The table lists 10 films that contain vanadium. For each one it gives the mean nearest-neighbour distance, surface energy, maximum atomic spin moment and density of states near the Fermi level. All values were calculated with PBEsol in VASP 6.6.1.

```
crystal     crystal structure    film  mean nearest-neighbour distance (Å)  surface energy (J/m²)  max. spin moment of an atom (μB)  DOS within 0.2 eV of the Fermi level (states/eV per atom)
VPt3(111)          Cu3Au type   4.5 Å                                2.524                   1.90                              0.14                                                      0.994
VPtSi(110)       half-Heusler   8.1 Å                                2.440                   1.94                              1.67                                                      0.810
TiVO4(010)               Cmmm  13.0 Å                                1.865                   0.40                              1.07                                                      0.372
HfVO4(100)               Cmmm  13.1 Å                                1.890                   0.64                              1.05                                                      0.185
VNiP(110)        half-Heusler   9.5 Å                                2.275                   1.62                              1.65                                                      1.188
VO2(100)               rutile   4.6 Å                                1.790                   0.84                              1.02                                                      0.388
VSnO4(100)               Cmmm   9.7 Å                                1.908                   1.20                              1.08                                                      0.203
TaVO4(100)               Cmmm   6.6 Å                                1.878                   0.90                              1.46                                                      0.321
TaVN(100)              P4/nmm   6.1 Å                                2.035                   3.28                              0.82                                                      0.808
VFe(110)            CsCl type  16.1 Å                                2.415                   2.63                              0.95                                                      1.189
```

The maximum atomic spin moment spans from 0.14 μB for VPt3(111) to 1.67 μB for VPtSi(110). In this table, maximum atomic spin moment and surface energy show no clear relation.